**Crystals of space group F222: density and lattice parameter b**

We calculated the density and lattice parameter b of 9 crystals of space group F222. The method was PBEsol. The program was CP2K 2026.2. The results are collected in the table below.

| crystal | density (g/cm³) | b (Å) |
|---|---|---|
| TiSiO4 | 2.3 | 10.2115 |
| ZrSiO4 | 2.7 | 10.7706 |
| SnSiO4 | 3.4 | 10.0492 |
| HfSiO4 | 4.1 | 10.6393 |
| TiVSi2Ge2 | 5.8 | 8.2985 |
| ZrTiSi2Ge2 | 5.8 | 8.6364 |
| TiWSi4 | 7.0 | 8.1957 |
| TiNbGe4 | 7.4 | 8.6749 |
| TiWSi2Ge2 | 8.2 | 8.6417 |

- Which crystal has the largest lattice parameter b? The answer is ZrSiO4, with 10.7706 Å. The smallest lattice parameter b is found for TiWSi4, with 8.1957 Å.
- Now compare the density with the lattice parameter b. Crystals with a higher density mostly have a smaller lattice parameter b. This is a tendency, not a strict rule.
- Not every crystal follows this trend. Compare TiNbGe4 with TiVSi2Ge2. TiNbGe4 has the higher density of the two, 7.4 g/cm³ against 5.8 g/cm³. Yet its lattice parameter b is larger, 8.6749 Å against 8.2985 Å.